For 9 crystals of space group C2/c we calculated the mean nearest-neighbour distance, formation energy and density with PET-OMat-S, using UPET, and the results are collected in the table below.

\begin{tabular}{lrrr}
\hline
crystal & mean nearest-neighbour distance (Å) & formation energy (eV/atom) & density (g/cm³) \\
\hline
AuSn2Sb2 & 2.882 & -0.0226 & 8.575 \\
FeAs4 & 2.346 & -0.1053 & 6.379 \\
YIn2N3 & 2.340 & -0.4351 & 7.322 \\
ScGaInN3 & 2.189 & -0.5143 & 6.512 \\
YGa2N3 & 2.108 & -0.5539 & 6.413 \\
KCoS2 & 2.440 & -0.6918 & 2.821 \\
Na3BSe3 & 2.401 & -0.7989 & 3.082 \\
YAl2N3 & 2.046 & -1.2074 & 4.694 \\
Sc3GaN4 & 2.219 & -1.4534 & 4.849 \\
\hline
\end{tabular}

The formation energy is highest for AuSn2Sb2 (-0.0226 eV/atom) and lowest for Sc3GaN4 (-1.4534 eV/atom). On the whole, crystals with a higher density also tend to have a higher formation energy, although the trend is not without exceptions.

A counterexample is Sc3GaN4, whose density (4.849 g/cm³) is higher than that of KCoS2 (2.821 g/cm³) but whose formation energy (-1.4534 eV/atom) is lower than the value for KCoS2 (-0.6918 eV/atom). The 5 crystals that contain nitrogen have a mean formation energy of -0.8328 eV/atom, compared with -0.4047 eV/atom for the others. Each step down the group increases the formation energy, as the series YAl2N3 -1.2074 eV/atom, YGa2N3 -0.5539 eV/atom, YIn2N3 -0.4351 eV/atom shows.